Below are 17 crystals of four elements. For each, the table gives minimum optical phonon frequency, Debye temperature and elastic constant C33 as calculated with PBEsol in the unnamed plane-wave code.

| crystal | structure | min. optical phonon at Γ (cm⁻¹) | elastic Debye temperature (K) | C33 (GPa) |
|---|---|---|---|---|
| MgPbSeS | P4/mmm | -116 | 276.8 | 148 |
| ZrTiZn2O6 | R3 | 103 | 543.4 | 263 |
| Ba3Ti2SnO9 | P-3m1 | 85 | 568.6 | 320 |
| NbAlRhRu | P4mm | 134 | 432.0 | 306 |
| MgCdHgSe3 | P3m1 | 23 | 177.7 | 76 |
| NbVRuC | P-6m2 | 51 | 438.5 | 482 |
| TiTaNbN3 | I4mm | 107 | 638.7 | 742 |
| TiTaAlRh | P4mm | 117 | 399.2 | 219 |
| TaNbCN | P-6m2 | 88 | 609.7 | 824 |
| V2WCN2 | P3m1 | 188 | 819.2 | 909 |
| Lu5Y2GaN8 | P4/mmm | -206 | 515.7 | 362 |
| TiTaSi2C4 | P3m1 | 71 | 535.3 | 362 |
| AlIn4As2P3 | R3m | 33 | 290.6 | 124 |
| Mg2SiGeN4 | I-4 | 264 | 707.1 | 184 |
| MgBePb2As4 | I-4 | 46 | 221.0 | 80 |
| Zn2SiGeP4 | I-4 | 97 | 458.9 | 135 |
| MgCu2GeTe4 | I-42m | 42 | 208.1 | 66 |

A higher Debye temperature mostly goes with a higher elastic constant C33 in this table. Compare Mg2SiGeN4 with NbVRuC. Mg2SiGeN4 has the higher Debye temperature (707.1 K against 438.5 K), but its elastic constant C33 is lower (184 GPa against 482 GPa). For elastic constant C33, the top value is 909 GPa, for V2WCN2. The bottom value is 66 GPa, for MgCu2GeTe4. Some frequencies below may be negative. These are imaginary frequencies, and they mean the structure is not stable in this form.